Computed values of effective hole mass and band gap for crystals that contain arsenic

The table below lists the effective hole mass and band gap of 6 crystals that contain arsenic, calculated with PBE+D3 in GPAW. All calculations start from geometries relaxed with r2SCAN. The mean atomic mass is derived from the formula alone and does not come from the calculations.

```
crystal,structure,hole mass (mₑ),mean atomic mass (u),band gap (eV)
Al5Ga3Sb7As,P1,0.10,79.5,0.350
Ga4In4As3P5,Amm2,0.11,69.9,0.571
Al5Ga3Sb3As5,Cm,0.13,67.7,0.320
Al5Ga3Sb2As6,Cm,0.15,64.8,0.732
Al5Ga3As8,Cm,0.17,59.0,1.104
Al3SbAs2,P3m1,0.27,58.8,0.607
```

The largest effective hole mass in the table belongs to Al3SbAs2, at 0.27 mₑ. The smallest belongs to Al5Ga3Sb7As, at 0.10 mₑ. If the crystals are arranged by increasing effective hole mass, they are at the same time arranged by decreasing mean atomic mass, with no exceptions. It is known that PBE+D3 tends to give band gaps below the measured values.